Calculations with SevenNet-l3i5, run in SevenNet 0.13.0, gave the formation energy, mean nearest-neighbour distance and density of 17 crystals of space group Pnma, which are listed in the table. The column for mean atomic mass was filled in from the formulas, not from the calculations.

<table>
<tr><th>crystal</th><th>formation energy (eV/atom)</th><th>mean nearest-neighbour distance (Å)</th><th>density (g/cm³)</th><th>mean atomic mass (u)</th></tr>
<tr><td>HfTaSi</td><td>−0.6732</td><td>2.65</td><td>12.1</td><td>129.2</td></tr>
<tr><td>La2Se2O</td><td>−2.5818</td><td>2.63</td><td>5.9</td><td>90.4</td></tr>
<tr><td>CoAs</td><td>−0.3287</td><td>2.30</td><td>8.3</td><td>66.9</td></tr>
<tr><td>LuGaO3</td><td>−2.7451</td><td>2.03</td><td>8.9</td><td>58.5</td></tr>
<tr><td>GdLuO3</td><td>−3.5397</td><td>2.21</td><td>9.1</td><td>76.0</td></tr>
<tr><td>MoAs</td><td>−0.2683</td><td>2.55</td><td>8.6</td><td>85.4</td></tr>
<tr><td>LiTaGeO5</td><td>−2.3235</td><td>1.83</td><td>5.6</td><td>42.6</td></tr>
<tr><td>PdGe</td><td>−0.4547</td><td>2.51</td><td>8.9</td><td>89.5</td></tr>
<tr><td>HfPtSi</td><td>−1.1147</td><td>2.57</td><td>13.7</td><td>133.9</td></tr>
<tr><td>NiSi</td><td>−0.5172</td><td>2.29</td><td>5.9</td><td>43.4</td></tr>
<tr><td>CaCO3</td><td>−2.2814</td><td>1.51</td><td>2.6</td><td>20.0</td></tr>
<tr><td>LaBO3</td><td>−3.1098</td><td>1.60</td><td>5.2</td><td>39.5</td></tr>
<tr><td>Li2HClO</td><td>−1.6806</td><td>1.66</td><td>1.4</td><td>13.3</td></tr>
<tr><td>SrCO3</td><td>−2.2779</td><td>1.54</td><td>3.3</td><td>29.5</td></tr>
<tr><td>TiB</td><td>−0.8670</td><td>2.08</td><td>4.6</td><td>29.3</td></tr>
<tr><td>Rh2Sn</td><td>−0.3943</td><td>2.69</td><td>11.0</td><td>108.2</td></tr>
<tr><td>TiNiSi</td><td>−0.8751</td><td>2.40</td><td>5.6</td><td>44.9</td></tr>
</table>

Crystals with a larger mean nearest-neighbour distance mostly had a higher mean atomic mass as well. The tendency did not hold for TiNiSi and GdLuO3. Although the mean nearest-neighbour distance of TiNiSi was larger (2.40 Å, compared with 2.21 Å), its mean atomic mass came out lower (44.9 u, compared with 76.0 u). Likewise, LuGaO3 had a mean atomic mass of 58.5 u while NiSi had one of 43.4 u, which was lower, even though NiSi had the larger mean nearest-neighbour distance (2.29 Å against 2.03 Å). In this set, the mean nearest-neighbour distance was largest for Rh2Sn, with 2.69 Å, and smallest for CaCO3, with 1.51 Å.